This table collects LDA results for the Fermi velocity, density and mean nearest-neighbour distance of 9 crystals that contain silver. I performed the calculations with SIESTA.

| crystal | structure | mean Fermi velocity (×10⁵ m/s) | density (g/cm³) | mean nearest-neighbour distance (Å) |
|---|---|---|---|---|
| Al2CuAg | P-6m2 | 8.174 | 6.547 | 2.5896 |
| AgF | rock salt | 2.224 | 7.606 | 2.4014 |
| NiAg | WC type | 2.734 | 10.450 | 2.6461 |
| AlAg | I4_1/amd | 10.256 | 7.079 | 2.7849 |
| ScInAg2 | Heusler | 6.317 | 8.665 | 2.8590 |
| Nb2CuAg | P4mm | 3.467 | 9.447 | 2.7005 |
| AlAg | Fd-3m | 8.975 | 6.887 | 2.7641 |
| TiAlAg2 | P4mm | 3.940 | 7.673 | 2.7573 |
| AgPd | Pmmn | 4.404 | 11.819 | 2.7238 |

Crystals with a larger mean nearest-neighbour distance tend to have a higher Fermi velocity as well. Compare TiAlAg2 and Al2CuAg. The mean nearest-neighbour distance of TiAlAg2 is larger (2.7573 Å against 2.5896 Å), but its Fermi velocity is lower (3.940 ×10⁵ m/s against 8.174 ×10⁵ m/s), contrary to the tendency. ScInAg2 is a further exception: its mean nearest-neighbour distance is larger than that of AlAg (Fd-3m) (2.8590 Å against 2.7641 Å), yet its Fermi velocity is lower than that of AlAg (Fd-3m) (6.317 ×10⁵ m/s against 8.975 ×10⁵ m/s). In terms of mean nearest-neighbour distance, ScInAg2 (2.8590 Å) and AgF (2.4014 Å) mark the two ends of the set. A nearly identical mean nearest-neighbour distance (2.7641 Å for AlAg (Fd-3m), 2.7573 Å for TiAlAg2) does not imply a similar Fermi velocity: the values are 8.975 ×10⁵ m/s and 3.940 ×10⁵ m/s.